### Point defects in crystals that contain oxygen: outward shift of the neighbours, maximum shift of a host atom and defect formation energy

Calculated values of the outward shift of the neighbours, maximum shift of a host atom and defect formation energy follow for 8 point defects in crystals that contain oxygen. The method is PET-OMat-S, and the program is UPET 0.3.1.

<table>
<tr><th>crystal</th><th>crystal structure</th><th>defect</th><th>mean outward shift of neighbours (Å)</th><th>max. shift of a host atom (Å)</th><th>defect formation energy (eV)</th></tr>
<tr><td>InAgO2</td><td>R-3m</td><td>Ag vacancy, cell of 27 atoms</td><td>0.03</td><td>0.06</td><td>1.24</td></tr>
<tr><td>ScGaO3</td><td>R32</td><td>Ga-on-Sc antisite, cell of 40 atoms</td><td>−0.07</td><td>0.11</td><td>4.20</td></tr>
<tr><td>Li2TiO3</td><td>Immm</td><td>Ti-on-Li antisite, cell of 30 atoms</td><td>−0.07</td><td>0.16</td><td>−0.26</td></tr>
<tr><td>Mg3ZnO4</td><td>Cmmm</td><td>Mg vacancy (site 1 of 2), cell of 31 atoms</td><td>0.15</td><td>0.16</td><td>7.02</td></tr>
<tr><td>MgZnO2</td><td>P3m1</td><td>Zn vacancy, +2% biaxial strain in the (0001) plane, cell of 35 atoms</td><td>0.21</td><td>0.25</td><td>5.51</td></tr>
<tr><td>Ag5Pb2O6</td><td>P-31m</td><td>Ag-on-Pb antisite, cell of 26 atoms</td><td>0.02</td><td>0.38</td><td>2.81</td></tr>
<tr><td>ScAlCu2O4</td><td>P2/m</td><td>Al vacancy, cell of 31 atoms</td><td>0.34</td><td>0.39</td><td>7.94</td></tr>
<tr><td>ZrHfO4</td><td>P-42_1m</td><td>Hf vacancy, cell of 23 atoms</td><td>0.25</td><td>0.75</td><td>17.01</td></tr>
</table>

Crystals with a higher defect formation energy mostly have a larger maximum shift of a host atom as well. Compare the Mg vacancy in Mg3ZnO4 with the Ag-on-Pb antisite in Ag5Pb2O6: the defect formation energy is 7.02 eV and 2.81 eV, so the Mg vacancy in Mg3ZnO4 has the higher defect formation energy. The maximum shift of a host atom of the Mg vacancy in Mg3ZnO4 (0.16 Å) is nevertheless smaller than that of the Ag-on-Pb antisite in Ag5Pb2O6 (0.38 Å). The maximum shift of a host atom ranges from 0.06 Å for the Ag vacancy in InAgO2 to 0.75 Å for the Hf vacancy in ZrHfO4.

Convention: neutral defects, with energies for atoms exchanged with the pure elements.